Aluminium vacancies compared by maximum shift of a host atom and outward shift of the neighbours

Tblite calculations with GFN1-xTB gave the maximum shift of a host atom and outward shift of the neighbours of the 14 aluminium vacancies in the table.

```
crystal     crystal structure                                                                                      defect  max. shift of a host atom (Å)  mean outward shift of neighbours (Å)
AlIn2P3                  P3m1                                                                Al vacancy, cell of 23 atoms                           0.14                                  0.07
Al2InP3                  Imm2                                                                Al vacancy, cell of 29 atoms                           0.10                                  0.04
Al2Ga3As5                 R3m                                                  Al vacancy (site 1 of 2), cell of 39 atoms                           0.21                                 -0.13
Al3As2P                  P3m1                                         Al vacancy (next to 3 As and 1 P), cell of 23 atoms                           0.15                                 -0.13
GaAlAs2                  P3m1                                                  Al vacancy (site 2 of 3), cell of 35 atoms                           0.22                                 -0.13
Al2Ga2As3P                 Cm                                                 Al vacancy (next to 4 As), cell of 31 atoms                           0.16                                 -0.14
Al3GaAsP3                  Cm  Al vacancy (next to 2 As and 2 P), −1% biaxial strain in the (001) plane, cell of 31 atoms                           0.27                                 -0.16
Al2GaAs3                 Imm2                                                                Al vacancy, cell of 29 atoms                           0.17                                 -0.16
GaAl3As4                   Cm                                                  Al vacancy (site 3 of 3), cell of 31 atoms                           0.19                                 -0.18
Al6GaAs6P                  Cm                                                  Al vacancy (site 2 of 6), cell of 27 atoms                           0.55                                 -0.29
Al5B2P7                  Imm2                                                  Al vacancy (site 1 of 3), cell of 27 atoms                           0.61                                 -0.30
AlB3As2P2                 R3m                                                                Al vacancy, cell of 31 atoms                           0.45                                 -0.35
Al2In3AsP4                R3m                                                  Al vacancy (site 1 of 2), cell of 29 atoms                           2.08                                 -0.67
Al3In2P5                  R3m                                                  Al vacancy (site 1 of 3), cell of 29 atoms                           2.19                                 -0.67
```

Sorting by maximum shift of a host atom roughly reverses the order by outward shift of the neighbours, with smaller outward shifts of the neighbours mostly among crystals of larger maximum shift of a host atom. Not every pair fits. Although the maximum shift of a host atom of the Al vacancy in GaAlAs2 is larger than that of the Al vacancy in Al2GaAs3 (0.22 Å, 0.17 Å), its outward shift of the neighbours, -0.13 Å, is larger than the -0.16 Å of the Al vacancy in Al2GaAs3.